Listed below are the density of states near the Fermi level, density and mean nearest-neighbour distance of 11 crystals that contain cobalt, as calculated with PBE in VASP. Unlike the other columns, the mean atomic mass was not calculated but taken from the formula.

| crystal | structure | mean atomic mass (u) | DOS within 0.2 eV of the Fermi level (states/eV per atom) | density (g/cm³) | mean nearest-neighbour distance (Å) |
|---|---|---|---|---|---|
| TmCo2Si2 | I4/mmm | 68.59 | 1.690 | 7.81 | 2.4149 |
| MgCo4Ge | P-6m2 | 55.44 | 1.685 | 7.58 | 2.4043 |
| Sc2Co | I4/mcm | 49.62 | 1.237 | 4.42 | 2.7127 |
| Co2Pd | CdI2 type | 74.76 | 0.900 | 9.87 | 2.4945 |
| TiCoSn | P6_3/mmc | 75.17 | 0.881 | 7.94 | 2.6298 |
| Zr2VCo3Si3 | Amm2 | 54.94 | 0.787 | 6.59 | 2.4483 |
| AlCo2Ag2P | P3m1 | 65.26 | 0.701 | 7.39 | 2.3537 |
| Al4CoNi3 | R3 | 42.87 | 0.652 | 5.77 | 2.4099 |
| Li2CoNiO4 | P-3m1 | 24.44 | 0.492 | 4.71 | 1.9993 |
| CoPtB2 | Amm2 | 68.91 | 0.445 | 12.21 | 2.0029 |
| Al5Co | P2/m | 32.31 | 0.381 | 3.65 | 2.6144 |

Of all entries, CoPtB2 has the highest density (12.21 g/cm³) and Al5Co the lowest (3.65 g/cm³). A higher density usually goes with a higher mean atomic mass in this table, with some exceptions. One exception is CoPtB2: its density is higher than that of TiCoSn (12.21 g/cm³ against 7.94 g/cm³), yet its mean atomic mass is lower, at 68.91 u against 75.17 u. For TiCoSn, the heavier atoms are outweighed by a larger volume per atom: 15.72 Å³ against 9.37 Å³ for CoPtB2. This is why TiCoSn is the less dense of the two.

As with any set of calculations of this kind, it remains open whether every crystal can be made. Some are known only on paper.